**The band gaps of crystals that contain tellurium from calculation**

The table lists the calculated band gaps of 14 crystals that contain tellurium, obtained with DD-RSH-CAM in VASP. All crystal structures were relaxed beforehand with r2SCAN. The mean atomic mass follows from the formula and is not a calculated result.

```
crystal      structure  band gap (eV)  mean atomic mass (u)
GaInTeS2            Cc            3.0                    75
Ga2TeS2         I4_1md            3.5                    66
GaCuTe2          I-42d            1.5                    97
MgTe          wurtzite            3.6                    76
AlCuTe2          I-42d            2.4                    86
AlGaTe5            I-4            1.8                   105
Al3CuAs2Te2      P-4m2            1.7                    69
CsBiTe2           R-3m            1.6                   149
MgTe               R3m            3.6                    76
In2TeS2         I4_1md            2.9                    84
MgZn3Te4         P-43m            2.5                    91
Zn2AlCuTe4       I-42m            2.4                    91
LiBiTe2           R-3m            1.5                   118
Cd4TeSe3         P-43m            1.3                   102
```

Averaged over the 3 crystals that contain magnesium, the band gap is 3.2 eV. The remaining crystals average 2.1 eV. The crystals with a higher mean atomic mass mostly have a smaller band gap.

Compared with Al3CuAs2Te2, In2TeS2 has the higher mean atomic mass (84 u against 69 u), yet its band gap is larger, at 2.9 eV against 1.7 eV. CsBiTe2 and Cd4TeSe3 also run counter to the trend, with mean atomic mass values of 149 u and 102 u but band gap values of 1.6 eV and 1.3 eV, respectively, i.e., a higher mean atomic mass but a larger band gap for CsBiTe2.